The data set covers 7 films with (110) faces. For each of them the density of states near the Fermi level and work function were calculated in VASP 6.6.1 with BEEF-vdW, and the results are listed in the table. The crystal structures used here had already been relaxed with r2SCAN before these calculations were run.

| crystal | crystal structure | film | DOS within 0.2 eV of the Fermi level (states/eV per atom) | work function (eV) |
|---|---|---|---|---|
| NiRu2Si2Ge(110) | P4/mmm | 6.3 Å | 0.49 | 5.0 |
| TiTa4Mo5(110) | P4/mmm | 9.0 Å | 0.95 | 4.8 |
| Al5Co2NiIr2(110) | P2/m | 7.9 Å | 0.60 | 4.6 |
| TiNb2Mo3(110) | P4/mmm | 4.5 Å | 1.50 | 4.6 |
| Sc5As4Se(110) | I4/m | 18.1 Å | 0.26 | 4.0 |
| Zr3AlIn2(110) | P4/mmm | 4.4 Å | 1.96 | 3.9 |
| Ti2N(110) | rutile | 10.4 Å | 0.82 | 3.7 |

There is no evident connection between the density of states near the Fermi level and the work function of the crystals listed here. The density of states near the Fermi level ranges from 0.26 states/eV per atom for Sc5As4Se(110) up to 1.96 states/eV per atom for Zr3AlIn2(110).